### Crystals of space group R3 that contain oxygen, calculated maximum atomic spin moment, band gap and volume per atom

The table lists maximum atomic spin moment, band gap and volume per atom for 11 crystals of space group R3 that contain oxygen. All values were calculated at the PBE level with VASP.

```
crystal	max. spin moment of an atom (μB)	band gap (eV)	volume per atom (Å³)
ScFeBi2O6	3.951	0.98	13.6
SrMnFeAsO6	3.761	0.78	12.3
TiFe2PbO6	3.720	0.76	11.7
Sc2FeRuO6	3.646	0.00	11.2
Fe2RuBiO6	3.635	0.00	11.9
Cr2BiSbO6	2.842	0.25	12.8
Ti2CoNiO6	2.538	0.45	10.3
TiCo3O6	2.387	0.21	9.4
VAl2BiO6	1.857	0.00	10.6
La2RuBiO6	0.773	0.00	15.2
MgZn3Cu2O6	0.594	0.00	12.2
```

We see no clear pattern between maximum atomic spin moment and volume per atom in this set.

Not every crystal here is known to be makeable. Calculations like these cannot settle that. Some exist only on paper.